The values in the table were obtained from PBE+D3(BJ) calculations in GPAW 26.7.0 and cover the Young's modulus and minimum optical phonon frequency of 11 crystals that contain tellurium.

```
crystal     structure  Young's modulus (GPa)  min. optical phonon at Γ (cm⁻¹)
GaIn3TeSe3       P3m1                  37.99                             17.9
Ga4Te3Se         P3m1                  43.28                             19.0
GaTe         P6_3/mmc                  43.10                             19.2
Ga4Te3S          P3m1                  43.87                             19.9
LaGaTe3          P3m1                  36.05                             26.8
W2TeS3         Pmc2_1                 109.02                             27.6
LaAlTe3          P3m1                  35.84                             29.8
Bi2Te3           R-3m                  59.09                             42.2
InTe             C2/m                  44.03                             44.5
BiAsTe2Se         R3m                  68.45                             47.4
AlPTe2S2           C2                  18.74                             49.2
```

In this set, the minimum optical phonon frequency was highest for AlPTe2S2, with 49.2 cm⁻¹, and lowest for GaIn3TeSe3, with 17.9 cm⁻¹. No clear connection between the Young's modulus and the minimum optical phonon frequency was found in this set. A nearly equal Young's modulus did not mean a similar minimum optical phonon frequency: Ga4Te3S (43.87 GPa) and InTe (44.03 GPa) gave a minimum optical phonon frequency of 19.9 cm⁻¹ and 44.5 cm⁻¹, respectively. The 5 crystals that contain gallium had a mean minimum optical phonon frequency of 20.6 cm⁻¹, against 40.1 cm⁻¹ for the remaining crystals.